**Mean nearest-neighbour distance and density for crystals that contain osmium**

For 6 crystals that contain osmium I ran r2SCAN calculations in VASP 6.6.1. The table shows the resulting mean nearest-neighbour distance and density. I didn't compute the mean atomic mass. It is simply worked out from the formula.

```
crystal	structure	mean atomic mass (u)	mean nearest-neighbour distance (Å)	density (g/cm³)
Al2Os	Immm	81.4	2.5724	8.8
OsP2	Immm	84.1	2.4455	9.2
OsS2	Pnnm	84.8	2.3249	9.0
OsS2	rutile	84.8	2.3218	8.1
OsSe2	Pa-3	116.1	2.4858	10.8
HfVMnOs	F-43m	118.7	2.6612	13.6
```

The density and the mean nearest-neighbour distance follow each other fairly well: a higher density mostly means a larger mean nearest-neighbour distance, with some exceptions. One case that doesn't fit is OsP2 compared with Al2Os. The density of OsP2 is 9.2 g/cm³ and that of Al2Os is 8.8 g/cm³, but the mean nearest-neighbour distance of OsP2 (2.4455 Å) is smaller than the 2.5724 Å of Al2Os. I get the largest mean nearest-neighbour distance for HfVMnOs, 2.6612 Å, and the smallest mean nearest-neighbour distance for OsS2 (rutile), 2.3218 Å.